**Computed elastic constant C33, mean nearest-neighbour distance and minimum optical phonon frequency across crystals that contain phosphorus**

Using MACE with MACE-MPA-0, we computed the elastic constant C33, mean nearest-neighbour distance and minimum optical phonon frequency for a set of 12 crystals that contain phosphorus, listed in the table that follows. Mean atomic masses are included for reference. They come from the formulas, not from the calculations.

```
crystal     structure  C33 (GPa)  mean atomic mass (u)  mean nearest-neighbour distance (Å)  min. optical phonon at Γ (cm⁻¹)
B5P4N             R3m        374                 19.20                               1.8393                           122.88
B5As2P3           R3m        344                 29.68                               1.9889                           100.07
Be2SiSnP4         I-4        119                 36.09                               2.2340                           131.09
CaGeBP         P4/nmm         90                 38.62                               2.2328                            44.39
Li4HgP2          R-3m         80                 41.47                               2.5120                            29.30
Sc2InP3         P-6m2        159                 49.61                               2.6768                            81.14
Al2SbP           P3m1        132                 51.67                               2.4595                            85.05
NbMnP2          P-3m1        297                 52.45                               2.3813                           180.62
Ga4InSbP4         R3m        129                 63.94                               2.4279                            39.76
Ga5SbAs4P2         R3         97                 69.33                               2.4429                            46.82
In2SbP            R3m         74                 95.59                               2.6509                            42.99
Lu2BiP           R-3m        110                147.47                               2.8483                            87.95
```

- As a rule, though not without exceptions, a crystal with a higher minimum optical phonon frequency in this table also has a higher elastic constant C33.
- Compare Be2SiSnP4 with Sc2InP3: the minimum optical phonon frequency is higher for Be2SiSnP4 (131.09 cm⁻¹ against 81.14 cm⁻¹), while the elastic constant C33 is lower (119 GPa against 159 GPa).
- Ga5SbAs4P2 does not follow the tendency either. Its minimum optical phonon frequency of 46.82 cm⁻¹ is higher than the 39.76 cm⁻¹ of Ga4InSbP4, while its elastic constant C33 of 97 GPa is lower than that of Ga4InSbP4, which is 129 GPa.
- The highest minimum optical phonon frequency belongs to NbMnP2 and the lowest minimum optical phonon frequency to Li4HgP2, with 180.62 cm⁻¹ and 29.30 cm⁻¹ respectively.
- The mean minimum optical phonon frequency is 53.66 cm⁻¹ among the 4 crystals that contain antimony and 97.18 cm⁻¹ among the rest.

Keep in mind that these calculations say nothing about whether every crystal here can be made. Some are known only on paper.